The table that follows reports the minimum direct gap, effective hole mass and effective electron mass of 7 crystals that contain strontium, each calculated with optB88-vdW in SIESTA. All structures had previously been relaxed with PBEsol, a different method from the one used for the properties.

| crystal | minimum direct gap (eV) | hole mass (mₑ) | electron mass (mₑ) |
|---|---|---|---|
| Sr2ZrHfO6 (I4/m) | 4.0 | 2.352 | 0.7 |
| BaSrZr2O6 (Amm2) | 3.5 | 1.317 | 0.6 |
| Sr2ZrPbO6 (Fm-3m) | 2.7 | 1.305 | 0.4 |
| BaSr2Sn3O9 (P4/mmm) | 1.6 | 1.364 | 0.2 |
| Sr6GaP5 (P6_3/mcm) | 1.2 | 0.957 | 0.4 |
| Sr6GaAs5 (P6_3/mcm) | 1.1 | 0.877 | 0.3 |
| SrSi2 (Pnma) | 0.8 | 0.315 | 0.3 |

The values of the effective hole mass span from 0.315 mₑ, found for SrSi2, to 2.352 mₑ, found for Sr2ZrHfO6. In general, the minimum direct gap is larger where the effective hole mass is larger, although the trend is not strict. The trend does not hold for BaSr2Sn3O9 and BaSrZr2O6. Although the effective hole mass of BaSr2Sn3O9, 1.364 mₑ, is larger than that of BaSrZr2O6, 1.317 mₑ, its minimum direct gap is smaller, at 1.6 eV against 3.5 eV. The 4 crystals that contain oxygen have a mean effective hole mass of 1.585 mₑ, while the others average 0.716 mₑ.